### Density, mean nearest-neighbour distance and formation energy of crystals of space group Cm that contain arsenic

The following table gives calculated density, mean nearest-neighbour distance and formation energy for 17 crystals of space group Cm that contain arsenic. The calculations used MACE-MPA-0 and were carried out in MACE 0.3.16.

| crystal | density (g/cm³) | mean nearest-neighbour distance (Å) | formation energy (eV/atom) |
|---|---|---|---|
| AlGaIn3As5 | 5.0 | 2.549 | −0.2993 |
| Al6Sb3As2P | 3.8 | 2.484 | −0.3040 |
| Ga3InAs4 | 5.1 | 2.510 | −0.3055 |
| Ga7InAs7P | 5.0 | 2.471 | −0.3334 |
| Al2GaIn9As12 | 5.1 | 2.599 | −0.2715 |
| TaNbAs4 | 8.7 | 2.620 | −0.5127 |
| GaIn3As4 | 5.2 | 2.593 | −0.2618 |
| Ga5In3SbAsP6 | 4.6 | 2.458 | −0.2839 |
| Al3Sb3As4P2 | 4.6 | 2.505 | −0.1282 |
| Al2InSb2As | 4.6 | 2.588 | −0.2055 |
| Ga3InAs2P2 | 4.7 | 2.428 | −0.3438 |
| Al2BSb2As | 4.5 | 2.305 | 0.0036 |
| GaIn2Sb2As | 5.4 | 2.631 | −0.1685 |
| Ga2In6SbAsP6 | 4.7 | 2.521 | −0.2378 |
| Al5InAs6 | 4.0 | 2.484 | −0.4346 |
| Al4Ga3As6P | 4.1 | 2.452 | −0.4424 |
| AlGa2InAsP3 | 4.1 | 2.413 | −0.3976 |

Of the crystals listed, TaNbAs4 has the highest density (8.7 g/cm³) and Al6Sb3As2P has the lowest density (3.8 g/cm³). Sorting by mean nearest-neighbour distance and by density gives broadly similar orders, since crystals with a larger mean nearest-neighbour distance tend to have a higher density. Al6Sb3As2P and Ga3InAs2P2 go against this tendency. The mean nearest-neighbour distance of Al6Sb3As2P (2.484 Å) is larger than that of Ga3InAs2P2 (2.428 Å), yet its density (3.8 g/cm³) is lower than the density of Ga3InAs2P2 (4.7 g/cm³). Al2InSb2As and Ga7InAs7P form a further exception. Al2InSb2As has 2.588 Å for its mean nearest-neighbour distance and Ga7InAs7P has 2.471 Å, so the mean nearest-neighbour distance of Al2InSb2As is larger. Even so, Al2InSb2As has a density of 4.6 g/cm³, which is lower than the 5.0 g/cm³ of Ga7InAs7P. Averaged over the 9 crystals that contain aluminium, the density is 4.4 g/cm³, compared with 5.4 g/cm³ for the remaining crystals.